**Computed density, mean nearest-neighbour distance and formation energy for crystals of space group Pmmm**

Using UPET with PET-OMat-S, we computed the density, mean nearest-neighbour distance and formation energy of 8 crystals of space group Pmmm, and the table reports the results. The mean atomic mass is given for reference and follows from the formula, not from the calculations.

| crystal | mean atomic mass (u) | density (g/cm³) | mean nearest-neighbour distance (Å) | formation energy (eV/atom) |
|---|---|---|---|---|
| Fe7Ni | 56.2 | 8.1 | 2.4570 | 0.01 |
| FePt2Re | 158.1 | 18.1 | 2.6887 | -0.10 |
| Co3Ni3Mo2 | 68.1 | 9.7 | 2.5144 | 0.02 |
| Mn3Co3Ni2N2 | 48.7 | 7.5 | 2.0193 | -0.12 |
| TaVSi2 | 72.0 | 8.3 | 2.5601 | -0.23 |
| Al3NiRu2 | 57.0 | 7.2 | 2.5381 | -0.70 |
| NaLi3H4 | 6.0 | 1.0 | 2.0505 | -0.34 |
| CoCuAgSn | 87.3 | 9.5 | 2.6771 | 0.14 |

Crystals with a higher density tend to have a higher formation energy as well, although the trend is not strict. Compared with CoCuAgSn, FePt2Re has a higher density (18.1 g/cm³ versus 9.5 g/cm³) but a formation energy that is lower (-0.10 eV/atom versus 0.14 eV/atom), contrary to the general tendency.